For 10 films that contain titanium, the work function and surface energy were calculated with PBEsol in GPAW 26.7.0, and the results are collected below.

| crystal | crystal structure | film | work function (eV) | surface energy (J/m²) |
|---|---|---|---|---|
| Zr2TiN3(001) | Immm | 4.7 Å | 3.13 | 3.01 |
| Ti2NbN3(001) | Immm | 4.5 Å | 3.43 | 2.89 |
| TiCoSi(001) | Pnma | 10.2 Å | 3.82 | 3.02 |
| HfTiGe2(010) | Amm2 | 3.8 Å | 4.13 | 1.88 |
| TiW4(001) | C2/m | 8.2 Å | 4.18 | 4.04 |
| TiC(001) | rock salt | 8.6 Å | 4.52 | 1.91 |
| Ti2AlCo4Ag(100) | Cmmm | 6.0 Å | 4.61 | 2.48 |
| Ti2NiPtSi2(010) | P2_1/m | 7.4 Å | 4.62 | 2.66 |
| TiPdSi2(010) | Pmc2_1 | 14.3 Å | 4.72 | 1.57 |
| Ti3TaAl6Ni2(100) | P2/m | 13.5 Å | 4.80 | 1.80 |

The surface energy and the work function largely run against each other: a higher surface energy usually comes with a smaller work function. One exception is TiW4(001), which has a higher surface energy than Ti2NbN3(001) (4.04 J/m² against 2.89 J/m²) but a larger work function (4.18 eV against 3.43 eV). Among these crystals, Zr2TiN3(001) has the smallest work function, 3.13 eV, and Ti3TaAl6Ni2(100) the largest, 4.80 eV.